## Table: band gap, mean nearest-neighbour distance and surface energy of films that contain oxygen

This table collects calculated band gap, mean nearest-neighbour distance and surface energy for 6 films that contain oxygen. The calculations used AM05 and were carried out in SIESTA 5.4.2.

| crystal | crystal structure | film | band gap (eV) | mean nearest-neighbour distance (Å) | surface energy (J/m²) |
|---|---|---|---|---|---|
| SiO2(0001) | P3_121 | 10.9 Å | 3.7 | 1.6103 | 2.43 |
| GeO2(0001) | P3_221 | 7.6 Å | 2.5 | 1.7789 | 0.81 |
| Ta2ZnO6(001) | P4_2/mnm | 9.2 Å | 2.9 | 1.8703 | 1.84 |
| MgZn3O4(010) | Amm2 | 3.9 Å | 0.0 | 1.9143 | 3.04 |
| Ti2O3(0001) | R-3c | 9.3 Å | 0.0 | 1.9282 | 1.82 |
| In2O3(0001) | P3_121 | 9.8 Å | 0.5 | 2.1176 | 1.38 |

In2O3(0001) shows the largest mean nearest-neighbour distance in the table (2.1176 Å). The smallest mean nearest-neighbour distance belongs to SiO2(0001) (1.6103 Å). Ranked by mean nearest-neighbour distance, the crystals largely fall in the reverse order in band gap, but the match is not exact. In2O3(0001) is an exception to this: its mean nearest-neighbour distance is larger than that of MgZn3O4(010) (2.1176 Å against 1.9143 Å), yet its band gap is larger (0.5 eV against 0.0 eV).